# Results for crystals that contain tin: density and volume per atom

Below are calculated values of the density and volume per atom for 7 crystals that contain tin. The method is r2SCAN, and the program is the unnamed code. The mean atomic mass in the table was not calculated. It is taken from the formula.

<table>
<tr><th>crystal</th><th>mean atomic mass (u)</th><th>density (g/cm³)</th><th>volume per atom (Å³)</th></tr>
<tr><td>SiSn2 (P3m1)</td><td>88.5</td><td>4.924</td><td>29.845</td></tr>
<tr><td>GeSn (F222)</td><td>95.7</td><td>6.850</td><td>23.191</td></tr>
<tr><td>Zr2NiPdSn2 (P-4m2)</td><td>97.5</td><td>7.992</td><td>20.257</td></tr>
<tr><td>ZnSnN2 (P3m1)</td><td>53.0</td><td>6.483</td><td>13.582</td></tr>
<tr><td>Ge3SnC4 (Pm)</td><td>48.1</td><td>5.963</td><td>13.389</td></tr>
<tr><td>Cd4SiSnO8 (F-43m)</td><td>51.7</td><td>6.712</td><td>12.801</td></tr>
<tr><td>ZnIn2SnO6 (P-6m2)</td><td>51.0</td><td>6.677</td><td>12.677</td></tr>
</table>

Most crystals with a higher mean atomic mass also have a larger volume per atom. The rule is not strict. Compare Zr2NiPdSn2 with SiSn2. The mean atomic mass is higher for Zr2NiPdSn2 (97.5 u) than for SiSn2 (88.5 u). Still, the volume per atom of Zr2NiPdSn2 is smaller, at 20.257 Å³ against 29.845 Å³. The volume per atom is largest for SiSn2, with 29.845 Å³. It is smallest for ZnIn2SnO6, with 12.677 Å³.